The band gap, electron affinity and ionisation energy given here for 8 films with (10-10) faces come from WC calculations in GPAW. The structures used here are those relaxed with PBEsol.

| crystal | crystal structure | film | band gap (eV) | electron affinity (eV) | ionisation energy (eV) |
|---|---|---|---|---|---|
| CdTe(10-10) | wurtzite | 4.0 Å | 1.9 | 3.354 | 5.3 |
| InSb(10-10) | wurtzite | 15.9 Å | 0.4 | 3.979 | 4.4 |
| SiO2(10-10) | P3_221 | 11.4 Å | 2.6 | 4.774 | 7.4 |
| ZnSe(10-10) | wurtzite | 13.8 Å | 1.6 | 4.064 | 5.7 |
| ScAuO2(10-10) | P6_3/mmc | 5.6 Å | 2.5 | 3.000 | 5.5 |
| AlAs(10-10) | wurtzite | 13.9 Å | 1.4 | 3.946 | 5.4 |
| InAs(10-10) | wurtzite | 14.9 Å | 0.4 | 4.454 | 4.8 |
| BP(10-10) | wurtzite | 13.8 Å | 0.5 | 4.268 | 4.8 |

The ionisation energy mostly follows the band gap, being higher in crystals whose band gap is larger. CdTe(10-10) is an exception: its band gap is larger than that of ZnSe(10-10) (1.9 eV against 1.6 eV), yet its ionisation energy is lower (5.3 eV against 5.7 eV). Of these crystals, SiO2(10-10) has the highest ionisation energy, at 7.4 eV, and InSb(10-10) the lowest ionisation energy, at 4.4 eV.